A table of density of states near the Fermi level and Fermi velocity for crystals of two elements

For 17 crystals of two elements we calculated the density of states near the Fermi level and Fermi velocity with LDA, using Quantum ESPRESSO, and the results are collected in the table below. Each structure was first relaxed with PBEsol, and these calculations started from the result. The column of mean atomic masses is derived from the formulas, not from the calculations.

| crystal | mean atomic mass (u) | DOS within 0.2 eV of the Fermi level (states/eV per atom) | mean Fermi velocity (×10⁵ m/s) |
|---|---|---|---|
| Al2Cu (CdI2 type) | 39.17 | 0.244 | 10.2 |
| CuTe (rock salt) | 95.57 | 0.500 | 9.6 |
| GaSb (Cmcm) | 95.74 | 0.356 | 10.8 |
| WN (NiAs type) | 98.92 | 0.398 | 8.0 |
| FeCo (Cmme) | 57.39 | 1.190 | 2.6 |
| Hf2W (Fmmm) | 180.27 | 1.358 | 3.6 |
| CuW (Pmma) | 123.69 | 0.607 | 4.6 |
| Re3Mo (Pmm2) | 163.65 | 1.045 | 4.1 |
| CaSi2 (CdI2 type) | 32.08 | 0.198 | 6.4 |
| CoSi2 (P6/mmm) | 38.37 | 0.992 | 3.6 |
| Fe2Ni (CdI2 type) | 56.79 | 1.416 | 2.4 |
| AlCo (R-3m) | 42.96 | 0.971 | 3.3 |
| TiZn3 (Cu3Au type) | 61.00 | 0.774 | 3.6 |
| Re3Mo (I4/mmm) | 163.65 | 0.803 | 7.1 |
| CoCu3 (C2/m) | 62.39 | 0.833 | 3.0 |
| InCo (CsCl type) | 86.88 | 0.777 | 2.9 |
| AuSn (R-3m) | 157.84 | 0.414 | 13.5 |

The Fermi velocity and the density of states near the Fermi level broadly move in opposite directions: a higher Fermi velocity usually comes with a lower density of states near the Fermi level. Re3Mo (Pmm2) and InCo go against this tendency: with a Fermi velocity of 4.1 ×10⁵ m/s, Re3Mo (Pmm2) exceeds InCo (2.9 ×10⁵ m/s) in this respect, yet its density of states near the Fermi level, 1.045 states/eV per atom, is higher than that of InCo, 0.777 states/eV per atom.

The mean Fermi velocity is 3.1 ×10⁵ m/s among the 5 crystals that contain cobalt and 7.0 ×10⁵ m/s among those that do not. The Fermi velocity is highest for AuSn (13.5 ×10⁵ m/s) and lowest for Fe2Ni (2.4 ×10⁵ m/s).